We calculate the density of states near the Fermi level and net spin moment per atom of 8 films with (001) faces with r2SCAN, using VASP, and collect the results in the table below. A relaxation with PBE provides the crystal structures used here.

```
crystal	crystal structure	film	DOS within 0.2 eV of the Fermi level (states/eV per atom)	net moment per atom (μB)
Ni3Pd2(001)	C2/m	10.9 Å	1.06	0.6
LaMnSi2(001)	Cmcm	8.1 Å	0.52	0.8
Mn3CoB4(001)	–	8 Å, Co at the surface	0.48	1.0
Mn3FeB4(001)	–	8 Å, Fe at the surface	0.39	1.1
MnB(001)	Pnma	8.2 Å	0.47	1.2
MnP(001)	Pnma	8.8 Å	0.59	1.2
Cs2Mo(001)	Pnma	18.9 Å	0.64	1.9
Fe(001)	bcc	14.2 Å	0.66	2.7
```

With 1.06 states/eV per atom, Ni3Pd2(001) tops the table in density of states near the Fermi level, and Mn3FeB4(001) comes last with 0.39 states/eV per atom. The net spin moment per atom and the density of states near the Fermi level show no clear relation in this table.